This screening covered 19 crystals of space group Pm that contain nitrogen. Their minimum direct gaps were computed with LAK in VASP 6.6.1 and are collected in the table. Keep in mind where the structures come from. They were relaxed earlier with PBE. The mean atomic mass comes straight from the formula. It is not an output of the calculations.

```
crystal      minimum direct gap (eV)  mean atomic mass (u)
Si5GeN8                         4.97                  23.2
Si2GeN4                         4.55                  26.4
Al2GaBN4                        4.45                  23.8
GaAl3N4                         4.39                  25.8
ScAl2BN4                        3.96                  20.7
ZrSi5N8                         3.34                  24.6
Al2InBN4                        2.96                  29.5
Si2Ge3SnN8                      2.82                  36.1
Al2BAsN4                        2.81                  24.5
HfSi3GeSnN8                     2.72                  40.4
HfSiGe3SnN8                     2.27                  46.8
Sc3GaN4                         2.03                  32.6
Hf5GeN8                         1.93                  76.9
V3Bi3N8                         1.09                  63.7
V3Sb3N8                         0.98                  45.0
Ga3In4BN8                       0.88                  49.5
GaIn3N4                         0.54                  58.8
Al4In4P3N5                      0.21                  45.6
Al4Ga4P3N5                      0.17                  34.4
```

Which crystal has the largest minimum direct gap? It is Si5GeN8, at 4.97 eV. The smallest belongs to Al4Ga4P3N5, at 0.17 eV. The minimum direct gap and the mean atomic mass tend to move in opposite directions in this table. A crystal with a larger minimum direct gap will most often have a lower mean atomic mass. A few may break the pattern. Not every pair follows the trend. For Hf5GeN8 the minimum direct gap is 1.93 eV and the mean atomic mass is 76.9 u. For Al4Ga4P3N5 they are 0.17 eV and 34.4 u. So Hf5GeN8 has the larger minimum direct gap, but its mean atomic mass is higher. A further case is V3Bi3N8 versus Al4In4P3N5. V3Bi3N8 has the larger minimum direct gap, 1.09 eV compared with 0.21 eV. Even so, its mean atomic mass is higher. It comes to 63.7 u, while Al4In4P3N5 has 45.6 u. Look at the 4 crystals that contain indium. On average their minimum direct gap is 1.15 eV. For all the others it is 2.83 eV.

These results say nothing about whether each crystal can be made. A few of them are known only on paper.